## Table of mean nearest-neighbour distance and net spin moment per atom for films with (010) faces

The table lists the mean nearest-neighbour distance and net spin moment per atom of 12 films with (010) faces, calculated with PBEsol in GPAW 26.7.0.

| crystal | crystal structure | film | mean nearest-neighbour distance (Å) | net moment per atom (μB) |
|---|---|---|---|---|
| FeB4(010) | Pnnm | 7.9 Å | 1.741 | 0.1 |
| MnFeB2(010) | Pmc2_1 | 8.1 Å | 1.922 | 0.8 |
| FeB(010) | Pnma | 8.8 Å | 1.928 | 0.6 |
| CrPbO4(010) | Cmmm | 6.7 Å | 1.949 | 0.3 |
| FeNiF4(010) | Cmmm | 13.4 Å | 2.009 | 1.0 |
| HfTiCrN3(010) | Imm2 | 4.3 Å | 2.083 | 0.5 |
| HfTaCrN3(010) | Imm2 | 4.4 Å | 2.104 | 0.4 |
| NbWMo3C5(010) | – | 14 Å, Nb at the surface | 2.151 | 0.1 |
| MnCoSi(010) | Pnma | 3.6 Å | 2.342 | 1.5 |
| Fe3Co5Cu2(010) | – | 10 Å, Cu at the surface | 2.380 | 1.7 |
| Fe3Ni(010) | Cmmm | 5.8 Å | 2.413 | 2.2 |
| InCoAuBi(010) | Pmn2_1 | 21.3 Å | 2.643 | 0.0 |

The net spin moment per atom is largest for Fe3Ni(010) and smallest for InCoAuBi(010), at 2.2 μB and 0.0 μB. Across these crystals, mean nearest-neighbour distance and net spin moment per atom vary without a clear connection.